This table covers 8 crystals of three elements. It shows transverse speed of sound, formation energy and bulk modulus. These were computed with SevenNet-0, using SevenNet 0.13.0.

| crystal | transverse speed of sound (km/s) | formation energy (eV/atom) | bulk modulus (GPa) |
|---|---|---|---|
| Co7Rh3Ru2 (P321) | 2.189 | 0.100 | 240.1 |
| Ga3InN4 (Pm-3m) | 3.958 | 0.071 | 254.6 |
| ZnNiAg (P-62m) | 1.415 | 0.023 | 114.4 |
| CoNiW2 (Pmmm) | 1.500 | -0.008 | 253.9 |
| Gd2AuSb4 (P-4m2) | 1.229 | -0.742 | 65.4 |
| ZrWN2 (P3m1) | 2.937 | -0.775 | 318.7 |
| CdPbO3 (R-3) | 2.020 | -0.993 | 107.4 |
| Zr2SiN4 (Cc) | 3.651 | -1.268 | 150.4 |

There is a tendency here. A higher bulk modulus mostly means a higher transverse speed of sound. The tendency does not hold for CoNiW2 and Zr2SiN4. The bulk modulus is 253.9 GPa for CoNiW2 and 150.4 GPa for Zr2SiN4. The transverse speed of sound is 1.500 km/s for CoNiW2 and 3.651 km/s for Zr2SiN4, so lower for CoNiW2. Compare Ga3InN4 and CoNiW2. The bulk modulus is almost equal (254.6 GPa, 253.9 GPa). The transverse speed of sound is not (3.958 km/s, 1.500 km/s).